## Values of volume per atom and formation energy in crystals that contain silicon

The table lists the volume per atom and formation energy of 14 crystals that contain silicon, calculated with LDA in VASP.

```
crystal        structure  volume per atom (Å³)  formation energy (eV/atom)
TaSiSb            P4/nmm                 17.66                      −0.385
SnGeSiC               Cm                 17.78                       0.428
MgSi2O4             Imma                 10.31                      −2.635
ZrHfTi2Si2Ge2         Pm                 16.03                      −0.824
Fe4Si3Ge              R3                 10.83                      −0.587
CoNiOsSi6           Imm2                 13.35                      −0.443
Pt2SiGe             P2_1                 15.27                      −0.457
CoPt2Si6            Immm                 14.52                      −0.559
Si3Ge3Sn2           P3m1                 23.85                       0.097
Si11Ge              Pmm2                 19.99                       0.005
Ga2Cd3SiO8            Cm                 11.42                      −1.874
MnPdSi             P-62m                 13.17                      −0.352
Ru3Si2             P-3m1                 13.55                      −0.331
WSiSn               Cmcm                 16.11                       0.122
```

The formation energy ranges from −2.635 eV/atom for MgSi2O4 to 0.428 eV/atom for SnGeSiC. The volume per atom and the formation energy tend to rise together in this table. One departure from the trend concerns ZrHfTi2Si2Ge2 and MnPdSi. The volume per atom is 16.03 Å³ for ZrHfTi2Si2Ge2 and 13.17 Å³ for MnPdSi, while the formation energy is −0.824 eV/atom and −0.352 eV/atom respectively, so the formation energy of ZrHfTi2Si2Ge2 is lower. A mean formation energy of 0.216 eV/atom applies to the 3 crystals that contain tin, while the rest average −0.767 eV/atom.

Volumes calculated with LDA tend to fall below measured values by a small amount, so the resulting densities are slightly high. Such calculations leave open whether each of these crystals can be synthesized. Some of them have been described only theoretically.